Computed volume per atom and net spin moment per atom across crystals that contain selenium

Calculations with LDA in the unnamed plane-wave code gave the volume per atom and net spin moment per atom shown here. The set covers 9 crystals that contain selenium. Mean atomic mass is a property of the formula, not an output of the calculations.

```
crystal             mean atomic mass (u)  volume per atom (Å³)  net moment per atom (μB)
MnSe (rock salt)                    67.0                16.750                      2.00
Mn2SeO (I-4m2)                      51.2                12.163                      1.51
Fe2CuSe4 (spinel)                   70.2                16.601                      0.15
FeCu3Se2S2 (P-42m)                  58.6                18.169                      0.38
FeCu3Se2S2 (Cmm2)                   58.6                18.181                      0.38
Cr2Se3 (R-3)                        68.2                17.460                      0.00
FeCu3Se4 (P-43m)                    70.3                19.075                      0.38
CsTiTeSe (Pmm2)                     96.8                37.493                      0.25
TiVPb2Se6 (Pmm2)                    98.7                24.651                      0.10
```

In most cases, where the mean atomic mass is higher, the volume per atom is larger. The trend fails for Fe2CuSe4 against FeCu3Se2S2 (Cmm2). Mean atomic mass: 70.2 u and 58.6 u. Volume per atom: 16.601 Å³ and 18.181 Å³. The volume per atom of Fe2CuSe4 is smaller despite the higher mean atomic mass. The volume per atom is largest for CsTiTeSe and smallest for Mn2SeO. The two values are 37.493 Å³ and 12.163 Å³.